# Calculated effective hole mass, volume per atom and electronic permittivity of crystals that contain chlorine

Calculations with PBE+D3(BJ) in VASP provide the effective hole mass, volume per atom and electronic permittivity of 8 crystals that contain chlorine, which are set out in the table below. The mean atomic mass requires no calculation, since it is fixed by the chemical formula alone.

| crystal | structure | hole mass (mₑ) | volume per atom (Å³) | electronic relative permittivity | mean atomic mass (u) |
|---|---|---|---|---|---|
| Cs2CaH2Cl2 | P4/mmm | 3.3 | 30.5 | 2.7 | 54 |
| AlGaCl6 | C2 | 1.7 | 22.8 | 3.3 | 39 |
| MgCdCl4 | C2/m | 1.5 | 23.6 | 3.2 | 46 |
| CdHgCl4 | C2/m | 1.3 | 25.5 | 3.8 | 76 |
| CaCl2 | R-3m | 1.2 | 27.2 | 2.8 | 37 |
| Na2CaH2Cl2 | P4/mmm | 1.1 | 22.5 | 2.5 | 23 |
| Cd2BrCl3 | P3m1 | 1.1 | 25.9 | 3.7 | 69 |
| Ag2ICl | P4mm | 0.8 | 25.2 | 5.8 | 95 |

The highest electronic permittivity in the table is found for Ag2ICl, namely 5.8, and the lowest for Na2CaH2Cl2, namely 2.5. Looking across the table, the electronic permittivity is mostly higher where the mean atomic mass is higher, even if this does not hold for every pair of crystals. Cs2CaH2Cl2 runs against this tendency: its mean atomic mass of 54 u is higher than that of AlGaCl6 (39 u), yet its electronic permittivity, 2.7, is lower than the 3.3 found for AlGaCl6.